# Table of distance to the site's neighbours, density of states near the Fermi level and change in volume per atom: point defects in crystals that contain carbon

The table lists distance to the site's neighbours, density of states near the Fermi level and change in volume per atom for 8 point defects in crystals that contain carbon. All values were calculated with PBEsol in VASP.

```
crystal     crystal structure                                                              defect  mean distance to neighbours (Å)  DOS within 0.4 eV of the Fermi level (states/eV per atom)  change in volume (%)
Al3InC3                 P-6m2                                                             16.7% N                             2.05                                                      0.237                -1.853
Zr2InC               P6_3/mmc                                                              25% Zn                             3.15                                                      0.462                -1.849
Si3C                     P3m1                                                             8.33% N                             2.02                                                      0.221                 0.054
TaC                    I4/mmm  N-doped, −1.6% biaxial strain in the (001) plane, cell of 32 atoms                             2.27                                                      0.291                -0.066
Ti2Ta2NbC5                R3m                                                              25% Hf                             2.26                                                      0.279                 1.096
Nb4MnC2S4                P2/m                                                              25% Br                             2.76                                                      0.382                 8.926
Hf2SnC               P6_3/mmc                                                             6.25% Y                             2.40                                                      0.321                 1.581
Ti4Nb2C3N3                 Pm                                                               25% W                             2.16                                                      0.369                 0.629
```

- 3.15 Å for Zr2InC with 25% Zn is the largest distance to the site's neighbours listed. The smallest is 2.02 Å, for Si3C with 8.33% N.
- Mostly, the distance to the site's neighbours is larger in crystals whose density of states near the Fermi level is higher.
- Against the trend, Ti4Nb2C3N3 with 25% W has a higher density of states near the Fermi level than N-doped TaC, 0.369 states/eV per atom against 0.291 states/eV per atom, and a distance to the site's neighbours that is smaller, 2.16 Å against 2.27 Å.